## Calculated density of states near the Fermi level and distance to the site's neighbours of point defects in crystals that contain silicon

For 15 point defects in crystals that contain silicon we calculated the density of states near the Fermi level and distance to the site's neighbours with r2SCAN, using the unnamed code, and collected the results in the table below.

| crystal | crystal structure | defect | DOS within 0.4 eV of the Fermi level (states/eV per atom) | mean distance to neighbours (Å) |
|---|---|---|---|---|
| ThSiS | I4/mmm | P-doped, cell of 30 atoms | 0.19 | 2.8909 |
| LiAlSi | P4/nmm | 25% Cd | 0.20 | 2.8872 |
| Hf3Si2 | P4/mbm | Sb-doped, cell of 30 atoms | 0.60 | 2.8384 |
| PdPt3Si4 | Pm | Sb-doped, cell of 32 atoms | 0.26 | 2.7579 |
| Si3Ge4Sn2C | Imm2 | 12.5% Bi | 0.11 | 2.6427 |
| NiSi2 | fluorite | Sc-doped, cell of 24 atoms | 0.30 | 2.5981 |
| NiIr2RuSi8 | Cmmm | Ga-doped, cell of 24 atoms | 0.26 | 2.5883 |
| Co3Si | P6_3/mmc | Sb-doped, cell of 24 atoms | 1.09 | 2.5216 |
| LaRu3Si2 | P6/mmm | 25% Ga | 0.83 | 2.5076 |
| Si5Pb3 | Pmm2 | P-doped, cell of 32 atoms | 0.30 | 2.4987 |
| Si5Ge3SnC3 | Cm | Sb-doped, cell of 24 atoms | 0.13 | 2.4929 |
| SiSn | Cm | 6.25% Ga | 0.11 | 2.4861 |
| HfNi2Si2 | I4/mmm | Sn-doped, cell of 25 atoms | 0.52 | 2.4567 |
| Si2GeC | P6_3mc | As-doped, cell of 32 atoms | 0.14 | 2.4262 |
| Si2GeSnC2 | P3m1 | Ga-doped, cell of 54 atoms | 0.10 | 2.2747 |

The density of states near the Fermi level ranges from 0.10 states/eV per atom for Ga-doped Si2GeSnC2 to 1.09 states/eV per atom for Sb-doped Co3Si. Knowing the density of states near the Fermi level of a crystal in this table tells you little about its distance to the site's neighbours.